Maximum shift of a host atom and outward shift of the neighbours of zirconium vacancies: calculated values

I ran PET-MAD-S 1.6 calculations in UPET for 10 zirconium vacancies, and the table gives their maximum shift of a host atom and outward shift of the neighbours.

```
crystal      crystal structure                                                      defect  max. shift of a host atom (Å)  mean outward shift of neighbours (Å)
ZrTiO4                      Pc                                Zr vacancy, cell of 23 atoms                          0.973                                 0.286
ZrAg                      R-3m                                Zr vacancy, cell of 31 atoms                          0.750                                -0.099
ZrZn2              cubic Laves                                Zr vacancy, cell of 23 atoms                          0.229                                -0.016
ZrTiSi2                 Pmc2_1                                Zr vacancy, cell of 31 atoms                          0.171                                -0.118
Zr6CN5                   P-3m1                  Zr vacancy (site 2 of 3), cell of 35 atoms                          0.149                                 0.132
ZrTaC2                    R-3m                                Zr vacancy, cell of 27 atoms                          0.109                                 0.052
ZrNbC2                    R-3m                                Zr vacancy, cell of 27 atoms                          0.099                                 0.046
Zr3TiPt4Si4                 Pm  Zr vacancy (next to 6 Pt, 5 Si and 4 Zr), cell of 23 atoms                          0.095                                -0.027
Zr3HfNb2N6               P-6m2                  Zr vacancy (site 1 of 2), cell of 47 atoms                          0.080                                 0.066
ZrMo2              cubic Laves                                Zr vacancy, cell of 23 atoms                          0.033                                -0.008
```

At the top of the maximum shift of a host atom range is the Zr vacancy in ZrTiO4 with 0.973 Å, and at the bottom is the Zr vacancy in ZrMo2 with 0.033 Å. I see no clear connection between the maximum shift of a host atom and the outward shift of the neighbours of these crystals.